**Effective electron mass, birefringence, refractive index and volume per atom of crystals that contain germanium**

Calculated effective electron mass, birefringence, refractive index and volume per atom of 8 crystals that contain germanium. Method r2SCAN+D3(BJ), program unnamed.

```
crystal    structure  electron mass (mₑ)  birefringence, extraordinary less ordinary index  long-wavelength refractive index  volume per atom (Å³)
Ca2SiGeN4        I-4                0.37                                            -0.061                             2.217                 12.36
Cd2SiGeN4        I-4                0.23                                            -0.048                             2.375                 12.26
Sr2SiGeO6      Fm-3m                0.27                                             0.000                             1.971                 10.27
ThGeO4        I4_1/a                0.68                                             0.002                             2.027                 12.68
HfGeO4        P6_3mc                0.69                                             0.002                             1.487                 25.10
TiGeO4        P6_3mc                4.17                                             0.003                             1.585                 22.46
ZrGeO4      I4_1/amd                0.67                                             0.089                             2.039                 11.71
HfGeO4      I4_1/amd                0.47                                             0.102                             1.998                 11.54
```

HfGeO4 (P6_3mc) tops the table in volume per atom with 25.10 Å³, and Sr2SiGeO6 comes last with 10.27 Å³. On the whole, the larger the effective electron mass, the larger the volume per atom.

Against the trend, ZrGeO4 has a larger effective electron mass than Ca2SiGeN4, 0.67 mₑ against 0.37 mₑ, while its volume per atom of 11.71 Å³ is smaller than the 12.36 Å³ of Ca2SiGeN4. 3 crystals contain silicon. Their mean volume per atom is 11.63 Å³, that of the others 16.70 Å³.